# Properties of crystals that contain tellurium: Poisson's ratio, bulk modulus and Young's modulus

Listed here are 9 crystals that contain tellurium together with their Poisson's ratio, bulk modulus and Young's modulus. All values were obtained from MACE-MPA-0+D3(BJ) calculations carried out in MACE.

```
crystal	Poisson's ratio	bulk modulus (GPa)	Young's modulus (GPa)
Mo2TeS3 (Imm2)	0.254	64	93.68
W3MoTeSe3S4 (Pm)	0.243	60	93.15
W3MoTe2Se2S4 (Pm)	0.239	58	91.29
Sb4Te5Se (P2/m)	0.288	36	45.31
SiBiTe3 (P-31m)	0.276	32	42.83
GaInTeSe (P-6m2)	0.280	28	37.02
In4TeSe2S (Pm)	0.261	23	33.30
Sb8TeSe5S6 (Pm)	0.303	28	32.50
GaIn7Te4Se4 (Pm)	0.281	24	31.11
```

In most cases, a crystal with a higher bulk modulus than another also has the higher Young's modulus of the two. The tendency does not hold for Sb8TeSe5S6 and In4TeSe2S: Sb8TeSe5S6 has the higher bulk modulus of the two, 28 GPa against 23 GPa, but its Young's modulus, 32.50 GPa, is lower than that of In4TeSe2S, 33.30 GPa.

For the 3 crystals that contain molybdenum, the mean Young's modulus comes to 92.71 GPa, whereas the other crystals average 37.01 GPa. Among these crystals, Mo2TeS3 shows the highest Young's modulus (93.68 GPa), while GaIn7Te4Se4 shows the lowest (31.11 GPa).